## Lattice parameter c, mean nearest-neighbour distance and density computed for a set of crystals of space group R3 that contain selenium

The table lists lattice parameter c, mean nearest-neighbour distance and density for 6 crystals of space group R3 that contain selenium, calculated with r2SCAN+rVV10 in the unnamed code.

```
crystal       c (Å)  mean nearest-neighbour distance (Å)  density (g/cm³)
GaAsP2Se6   20.1261                                 2.34             4.44
Cr2SiGeSe6  19.5430                                 2.37             5.06
Mo3Te5Se    20.9826                                 2.58             7.32
Ti3Te5Se    19.6688                                 2.66             5.97
Sn3TeSe5    19.0045                                 2.73             5.90
Hf3Te5Se    20.1661                                 2.78             7.68
```

Crystals with a higher density tend to have a larger mean nearest-neighbour distance as well, though not in every case. The comparison of Mo3Te5Se with Sn3TeSe5 runs against the tendency: the density of Mo3Te5Se is higher (7.32 g/cm³ against 5.90 g/cm³), whereas its mean nearest-neighbour distance is smaller (2.58 Å against 2.73 Å). Of all the entries, Hf3Te5Se reaches the largest mean nearest-neighbour distance and GaAsP2Se6 the smallest, with 2.78 Å and 2.34 Å respectively.